The table lists the mean nearest-neighbour distance and density of states near the Fermi level of 13 films with (110) faces, calculated with r2SCAN in the unnamed plane-wave code.

| crystal | crystal structure | film | mean nearest-neighbour distance (Å) | DOS within 0.2 eV of the Fermi level (states/eV per atom) |
|---|---|---|---|---|
| NbN(110) | zinc blende | 8.4 Å | 1.9746 | 0.6 |
| BeNi(110) | CsCl type | 3.7 Å | 2.2047 | 0.4 |
| ZrC(110) | rock salt | 8.3 Å | 2.2668 | 0.4 |
| CoSi2(110) | fluorite | 5.6 Å | 2.2736 | 0.5 |
| RuSi(110) | CsCl type | 8.2 Å | 2.4694 | 0.4 |
| Cu7Sb2(110) | – | 11 Å, Sb at the surface | 2.5189 | 0.3 |
| V8Au(110) | I4/mmm | 18.8 Å | 2.5386 | 1.2 |
| TiAlRu2(110) | P4/mmm | 8.5 Å | 2.5741 | 0.6 |
| Ta3WMo2(110) | P4/mmm | 6.8 Å | 2.7528 | 1.0 |
| Ti10Ta5Bi3Sb2(110) | – | 12 Å, Sb at the surface | 2.8032 | 0.8 |
| Ti(110) | fcc | 14.3 Å | 2.8187 | 1.4 |
| Zr3AlIn2(110) | P4/mmm | 6.5 Å | 3.0263 | 1.0 |
| MgSc(110) | CsCl type | 10.1 Å | 3.0990 | 1.4 |

Crystals with a higher density of states near the Fermi level tend to have a larger mean nearest-neighbour distance as well, though not without exception. The tendency does not hold for NbN(110) and Cu7Sb2(110). Although NbN(110) has a higher density of states near the Fermi level (0.6 states/eV per atom, compared with 0.3 states/eV per atom), its mean nearest-neighbour distance is smaller: 1.9746 Å against 2.5189 Å.